Worked example: density of states near the Fermi level and work function of films with (110) faces

Below you will find 18 films with (110) faces, together with their density of states near the Fermi level and work function. These numbers were calculated using GPAW and WC. A separate method, PBEsol, was used to relax the crystal structures before these calculations were run.

```
crystal	crystal structure	film	DOS within 0.2 eV of the Fermi level (states/eV per atom)	work function (eV)
K2AuHg3(110)	–	9 Å, Au at the surface	0.34	3.05
ZrN(110)	rock salt	4.8 Å	0.58	3.10
LaPbSe2(110)	–	8 Å, Pb at the surface	0.54	3.68
LiIn4Au(110)	–	9 Å, Li at the surface	0.49	3.69
ScAl(110)	CsCl type	21.3 Å	0.52	3.70
SnPb(110)	Pmma	11.8 Å	0.56	3.79
ZrAuPd(110)	–	10 Å, Pd at the surface	0.57	4.19
In4AuPt(110)	–	9 Å, Pt at the surface	0.45	4.35
Al3Ga5Au5Sn2(110)	–	11 Å, Sn at the surface	0.36	4.37
ZrAu2(110)	–	10 Å, Au at the surface	0.50	4.46
AlGaAu(110)	half-Heusler	6.4 Å	0.38	4.54
Ni(110)	fcc	7.3 Å	1.74	4.57
MnAl2Cu(110)	P4/mmm	7.9 Å	0.57	4.64
MnZn(110)	CsCl type	8.3 Å	0.93	4.72
Si(110)	I4_1/amd	11.8 Å	0.43	4.73
WMoSi4(110)	Cmme	5.9 Å	0.44	4.90
W(110)	bcc	6.7 Å	0.86	4.92
Co3W2Si10(110)	–	10 Å, W at the surface	0.49	4.93
```

In this table, the work function and the density of states near the Fermi level show no clear relation to each other. Although Ni(110) and MnAl2Cu(110) are almost level in work function (4.57 eV against 4.64 eV), the density of states near the Fermi level of Ni(110) is 1.74 states/eV per atom and that of MnAl2Cu(110) is 0.57 states/eV per atom.